**Calculated band gaps for crystals that contain oxygen**

The following table gives calculated band gaps for 10 crystals that contain oxygen. The calculations used PBE0 and were carried out with the unnamed code. The column of mean atomic mass is computed from composition, not from the calculations.

| crystal | structure | mean atomic mass (u) | band gap (eV) |
|---|---|---|---|
| CuO | Cc | 40 | 0.00 |
| Na2O | antifluorite | 21 | 4.18 |
| KNbO3 | Amm2 | 36 | 4.37 |
| PbZrO3 | Amm2 | 69 | 4.37 |
| BaTiO3 | Amm2 | 47 | 4.64 |
| LaAlO3 | R-3c | 43 | 5.66 |
| ZrO2 | Pca2_1 | 41 | 6.27 |
| SiO2 | I4/mmm | 20 | 7.91 |
| HfSiO4 | I4_1/amd | 45 | 8.04 |
| SiO2 | I-42d | 20 | 8.37 |

The band gap does not follow the mean atomic mass in any evident way within this set. Within the table, the band gap is largest for SiO2 (I-42d), at 8.37 eV, and smallest for CuO, at 0.00 eV.